The following 11 crystals that contain oxygen are listed with their maximum atomic spin moments, as calculated in FLEUR MaX-R8.1 with PBE. The calculations use structures relaxed earlier with PBEsol. The column of mean atomic mass follows directly from each formula.

```
crystal     structure  mean atomic mass (u)  max. spin moment of an atom (μB)
TiNbO4          I-4m2                  34.1                              0.35
V2O3             R-3c                  30.0                              0.92
TiV3O8           P2/m                  27.4                              1.00
SrCaHfRuO6        I-4                  50.3                              1.24
Fe2O3            R-3c                  31.9                              0.91
Ti4MnFeO8       F-43m                  30.7                              4.00
GdZnPO           R-3m                  67.4                              6.88
TiVO4          P2_1/c                  27.1                              0.82
ZnNi4O5          Immm                  38.0                              1.50
ZnFeO2         P4/mmm                  38.3                              3.57
Gd2O3           P-3m1                  72.5                              6.88
```

Mean maximum atomic spin moment: 0.91 μB for the 3 crystals that contain vanadium, 3.17 μB for the rest. As a tendency, mean atomic mass is higher in crystals whose maximum atomic spin moment is larger. One exception: TiV3O8, with maximum atomic spin moment 1.00 μB, has a mean atomic mass of 27.4 u, while TiNbO4, with maximum atomic spin moment 0.35 μB, has 34.1 u. So TiV3O8 has the larger maximum atomic spin moment but its mean atomic mass is lower.